# Outward shift of the neighbours and defect formation energy of point defects in crystals that contain nitrogen

The table lists the outward shift of the neighbours and defect formation energy of 7 point defects in crystals that contain nitrogen, all calculated with PET-OMat-S in UPET.

<table>
<tr><th>crystal</th><th>crystal structure</th><th>defect</th><th>mean outward shift of neighbours (Å)</th><th>defect formation energy (eV)</th></tr>
<tr><td>AlGaInN3</td><td>P3m1</td><td>Al vacancy (site 1 of 2), cell of 35 atoms</td><td>0.40</td><td>8.17</td></tr>
<tr><td>ScN</td><td>zinc blende</td><td>N vacancy, cell of 31 atoms</td><td>0.07</td><td>3.53</td></tr>
<tr><td>ZrHf4CN4</td><td>R3m</td><td>N vacancy (site 3 of 4), cell of 29 atoms</td><td>0.06</td><td>3.39</td></tr>
<tr><td>Sc2AlGaN4</td><td>P4/mmm</td><td>N vacancy (next to 1 Al, 1 Ga and 4 Sc), cell of 31 atoms</td><td>0.01</td><td>2.66</td></tr>
<tr><td>MoN</td><td>P6_3mc</td><td>Mo vacancy (site 2 of 2), cell of 31 atoms</td><td>0.00</td><td>1.27</td></tr>
<tr><td>CrN</td><td>I4/mmm</td><td>Cr vacancy, cell of 31 atoms</td><td>0.07</td><td>0.89</td></tr>
<tr><td>Zr2Hf3N5</td><td>R-3m</td><td>Hf-on-Zr antisite, cell of 30 atoms</td><td>−0.04</td><td>0.01</td></tr>
</table>

The defect formation energy is highest for the Al vacancy in AlGaInN3 at 8.17 eV and lowest for the Hf-on-Zr antisite in Zr2Hf3N5 at 0.01 eV. As the defect formation energy grows, the outward shift of the neighbours tends to grow with it, though not in every case. Compare the N vacancy in Sc2AlGaN4 and the Cr vacancy in CrN: the defect formation energy is 2.66 eV for the N vacancy in Sc2AlGaN4 and 0.89 eV for the Cr vacancy in CrN, while the outward shift of the neighbours is 0.01 Å and 0.07 Å. Against the tendency, the outward shift of the neighbours of the N vacancy in Sc2AlGaN4 is smaller.